Table of change in volume per atom and distance to the site's neighbours for point defects in crystals that contain carbon

For 10 point defects in crystals that contain carbon I computed the change in volume per atom and distance to the site's neighbours with SevenNet-0. The calculations were carried out in SevenNet 0.13.0, and the table summarizes the results.

| crystal | crystal structure | defect | change in volume (%) | mean distance to neighbours (Å) |
|---|---|---|---|---|
| NiCO3 | R-3c | Co-doped, cell of 40 atoms | 0.324 | 2.1116 |
| HfSiC2 | P3m1 | 5.56% P | 2.635 | 2.3953 |
| Al2CS | R3m | Br-doped, cell of 28 atoms | 1.219 | 2.5789 |
| V2AlC | P6_3/mmc | 25% Cl | 7.470 | 2.7370 |
| Nb4C3 | R-3m | Si-doped, cell of 28 atoms | 3.233 | 2.4504 |
| GeSn4C3 | P-43m | 25% Ga | -6.147 | 2.1779 |
| Ca3Hf3Al2C2 | P-4m2 | 8.33% W | -1.067 | 2.1728 |
| TaNb3CN3 | Pmm2 | 8.33% O | 0.132 | 2.3026 |
| Hf2TaNbC4 | P2/m | 25% B | 2.588 | 2.3190 |
| ZrHfCN | R3m | 14.3% O | 0.174 | 2.3917 |

I find the largest change in volume per atom for V2AlC with 25% Cl (7.470 %) and the smallest change in volume per atom for GeSn4C3 with 25% Ga (-6.147 %). I observe a general tendency for the change in volume per atom to be larger in crystals whose distance to the site's neighbours is larger, with some exceptions. I find a departure from this tendency in Br-doped Al2CS and HfSiC2 with 5.56% P. The distance to the site's neighbours is 2.5789 Å for Br-doped Al2CS and 2.3953 Å for HfSiC2 with 5.56% P, so it is larger for Br-doped Al2CS, yet the change in volume per atom of Br-doped Al2CS, 1.219 %, is smaller than the 2.635 % of HfSiC2 with 5.56% P.